# Effective electron mass and band gap of crystals that contain sulfur

This memo covers 6 crystals that contain sulfur. Their effective electron mass and band gap come from HSEsol calculations run in the unnamed code and are given in the table that follows.

```
crystal       structure  electron mass (mₑ)  band gap (eV)
LiAl2AgS4           I-4                0.33           3.90
ZnGaCuS3             Cm                0.20           1.82
Ga2Cu2SeS3           C2                0.17           1.99
ZnGa2CdCu2S6         P1                0.19           1.69
GaCuSeS              Cc                0.15           1.78
Ga2Cu2Se3S           C2                0.13           1.59
```

- The table shows a positive tendency between effective electron mass and band gap. A larger effective electron mass mostly comes with a larger band gap.
- When ZnGaCuS3 and Ga2Cu2SeS3 are compared, the tendency is reversed: ZnGaCuS3 has the larger effective electron mass, 0.20 mₑ against 0.17 mₑ, yet its band gap is smaller, 1.82 eV against 1.99 eV.
- Averaged over the 3 crystals that contain selenium, the effective electron mass is 0.15 mₑ, compared with 0.24 mₑ for the remaining crystals.